Crystals of two elements: minimum direct gap, density, maximum zone-centre phonon frequency without LO shift and mean nearest-neighbour distance

Below are 10 crystals of two elements. For each, the minimum direct gap, density, maximum zone-centre phonon frequency without LO shift and mean nearest-neighbour distance are given. The values come from SCAN calculations in VASP 6.6.1.

| crystal | structure | minimum direct gap (eV) | density (g/cm³) | max. phonon at Γ, no LO shift (cm⁻¹) | mean nearest-neighbour distance (Å) |
|---|---|---|---|---|---|
| GaAs | wurtzite | 0.67 | 5.3 | 268.1 | 2.450 |
| BeS | zinc blende | 6.27 | 2.4 | 550.7 | 2.104 |
| Mg2Ge | antifluorite | 1.55 | 3.1 | 260.9 | 2.752 |
| GaN | rock salt | 3.31 | 7.4 | 246.6 | 2.107 |
| SnO2 | rutile | 1.66 | 6.9 | 777.7 | 2.057 |
| CdTe | zinc blende | 0.97 | 5.7 | 137.7 | 2.825 |
| HfC | zinc blende | 0.56 | 10.2 | 569.0 | 2.163 |
| CdS | zinc blende | 1.47 | 4.8 | 219.5 | 2.537 |
| Cu3N | ReO3 type | 0.84 | 6.3 | 689.6 | 1.891 |
| AgCl | rock salt | 3.50 | 5.7 | 118.7 | 2.760 |

The mean nearest-neighbour distance and the maximum zone-centre phonon frequency without LO shift tend to move in opposite directions. A larger mean nearest-neighbour distance usually comes with a lower maximum zone-centre phonon frequency without LO shift. Compare GaAs and GaN. The mean nearest-neighbour distance of GaAs is larger: 2.450 Å against 2.107 Å. But its maximum zone-centre phonon frequency without LO shift is higher: 268.1 cm⁻¹ against 246.6 cm⁻¹. The maximum zone-centre phonon frequency without LO shift ranges from 118.7 cm⁻¹ for AgCl to 777.7 cm⁻¹ for SnO2. Compare BeS and GaN. Mean nearest-neighbour distance: 2.104 Å and 2.107 Å. Maximum zone-centre phonon frequency without LO shift: 550.7 cm⁻¹ and 246.6 cm⁻¹. Similar mean nearest-neighbour distance, different maximum zone-centre phonon frequency without LO shift.